## Calculated lattice parameter c and volume per atom for crystals of space group P-42m

This table reports calculated lattice parameter c and volume per atom for 7 crystals of space group P-42m. The calculations used Stillinger-Weber in LAMMPS. Mean atomic masses were determined from the formulas and are not computed results.

| crystal | c (Å) | mean atomic mass (u) | volume per atom (Å³) |
|---|---|---|---|
| ZnCdHg2Te4 | 6.40 | 136.17 | 32.4 |
| Zn2CdHgTe4 | 6.30 | 119.27 | 31.0 |
| Cd4Te2SeS | 6.27 | 101.98 | 29.9 |
| Zn2CdHgSe4 | 5.87 | 94.96 | 25.2 |
| ZnCdHg2S4 | 5.79 | 88.40 | 23.7 |
| Zn4TeSeS2 | 5.67 | 66.53 | 22.8 |
| Zn2CdHgS4 | 5.57 | 71.50 | 22.2 |

ZnCdHg2Te4 has the largest lattice parameter c in the table (6.40 Å), and Zn2CdHgS4 the smallest lattice parameter c (5.57 Å). The sequence of crystals by volume per atom is reproduced exactly by their sequence by lattice parameter c.